The table below lists the mean nearest-neighbour distance and maximum atomic spin moment of 7 crystals of space group I4/mmm. All values were calculated with PBE in VASP.

```
crystal   mean nearest-neighbour distance (Å)  max. spin moment of an atom (μB)
GdNi2B2C                                 1.87                              6.76
Co2NiCu                                  2.46                              1.69
GdPd2P2                                  2.50                              6.73
DyFe2Ge2                                 2.50                              4.58
EuNi2Ge2                                 2.55                              6.45
YAl8Ni4                                  2.58                              0.00
CsNi2Se2                                 2.65                              0.47
```

Looking at the mean nearest-neighbour distance column, the largest value is 2.65 Å for CsNi2Se2 and the smallest is 1.87 Å for GdNi2B2C. The maximum atomic spin moment and the mean nearest-neighbour distance tend to move in opposite directions here: a larger maximum atomic spin moment usually comes with a smaller mean nearest-neighbour distance.

The trend does not hold for EuNi2Ge2 and Co2NiCu. The maximum atomic spin moment is 6.45 μB for EuNi2Ge2 and 1.69 μB for Co2NiCu, while the mean nearest-neighbour distance is 2.55 Å and 2.46 Å respectively, so the mean nearest-neighbour distance of EuNi2Ge2 is larger. With maximum atomic spin moments of 6.76 μB and 6.73 μB, GdNi2B2C and GdPd2P2 are hardly different in this respect. Their mean nearest-neighbour distances, 1.87 Å and 2.50 Å, are clearly apart.